Films that contain oxygen: surface energy, band gap and ionisation energy

For 9 films that contain oxygen, we collect here the surface energy, band gap and ionisation energy as obtained from PBE calculations carried out in GPAW.

```
crystal           crystal structure    film  surface energy (J/m²)  band gap (eV)  ionisation energy (eV)
TiO2(001)                  P4_2/mnm   4.4 Å                    1.9           1.37                    5.43
SrCO3(110)                     Pnma  11.2 Å                    0.5           3.45                    5.57
Mg2ZnCdO4(11-20)               P3m1   8.4 Å                    0.9           1.59                    5.66
Mg2SO(110)                   P4/mmm  14.6 Å                    0.1           3.05                    5.92
PbSb2O6(11-20)                P-31m   5.4 Å                    0.7           2.53                    6.91
SiO2(001)                    rutile   4.0 Å                    2.8           1.87                    7.01
GeO2(001)                  P4_2/mnm   8.7 Å                    1.9           0.44                    7.03
TiWO5(100)                   Pmn2_1   5.7 Å                    0.6           1.86                    7.08
ZrO2(100)                  I4_1/amd   4.0 Å                    0.7           4.01                    7.10
```

In terms of ionisation energy, the table spans from TiO2(001), at 5.43 eV, up to ZrO2(100), at 7.10 eV. Knowing the band gap of a crystal in this set says little about its ionisation energy.